Computed lattice parameter a, density and density of states near the Fermi level across crystals of space group P4mm that contain nitrogen

For 10 crystals of space group P4mm that contain nitrogen, we calculated lattice parameter a, density and density of states near the Fermi level with r2SCAN, using the unnamed plane-wave code. The results are given in the following table. Note on the table: the mean atomic mass follows from the formula and is not an output of the calculations.

```
crystal    a (Å)  mean atomic mass (u)  density (g/cm³)  DOS within 0.2 eV of the Fermi level (states/eV per atom)
Ti3VCN3     2.99                    31             5.48                                                        0.5
Zr2TaWN2    3.02                    96            10.77                                                        0.8
Ta3Mo3N4    3.03                    89            12.72                                                        0.3
Ta2CrWN2    3.04                   104            14.80                                                        0.3
Ti3NbCN3    3.05                    36             6.04                                                        0.4
TiTaNb2N4   3.06                    59             9.36                                                        0.4
HfTaNb2N4   3.10                    75            11.42                                                        0.4
ZrTaNb2N4   3.11                    64             9.68                                                        0.4
Zr2Nb2CN    3.15                    66             7.20                                                        0.6
Ti2HgN2     3.89                    65             6.53                                                        0.5
```

Among these crystals, Ti2HgN2 has the largest lattice parameter a (3.89 Å), while Ti3VCN3 has the smallest (2.99 Å). For these crystals, knowing the density says little about the lattice parameter a. For TiTaNb2N4 3.06 Å, ZrTaNb2N4 3.11 Å, HfTaNb2N4 3.10 Å, where a single element is exchanged for heavier members of its group, the lattice parameter a shows no steady trend.